Here is what I got for 10 crystals of three elements. The table lists their reflectance at 589 nm and mean nearest-neighbour distance, all calculated with PBEsol in GPAW.

```
crystal                     reflectance at 589 nm (%)  mean nearest-neighbour distance (Å)
CaWO4 (I4_1/a)                                     14                               1.8943
Zr3HfO8 (I-42m)                                    17                               2.0663
BeGeP2 (I-42d)                                     36                               2.2039
Ca3SiO (Pm-3m)                                     41                               2.5270
CdSnP2 (P-4m2)                                     33                               2.5280
CdPbP2 (P-4m2)                                     34                               2.5551
NbCo2Ag (Heusler)                                  53                               2.5811
Ag4TeS5 (I4/m)                                     51                               2.5947
TiPbSe3 (cubic perovskite)                         51                               2.6717
AlInTe2 (I4/mcm)                                   49                               2.8190
```

I see a tendency for a larger mean nearest-neighbour distance to come with a higher reflectance at 589 nm, with a few entries that don't follow it. I'd point to AlInTe2 and NbCo2Ag as one exception. The mean nearest-neighbour distance is 2.8190 Å for AlInTe2 and 2.5811 Å for NbCo2Ag, while the reflectance at 589 nm is 49 % for AlInTe2 and 53 % for NbCo2Ag, so the reflectance at 589 nm of AlInTe2 is lower despite its larger mean nearest-neighbour distance.

A further case is CdSnP2 against BeGeP2. Although CdSnP2 has the larger mean nearest-neighbour distance (2.5280 Å vs. 2.2039 Å), the reflectance at 589 nm of CdSnP2 is lower than that of BeGeP2, 33 % vs. 36 %. Taking only the 3 crystals that contain oxygen, the average reflectance at 589 nm is 24 %. The remaining crystals average 44 %. The reflectance at 589 nm ranges from 14 % for CaWO4 up to 53 % for NbCo2Ag.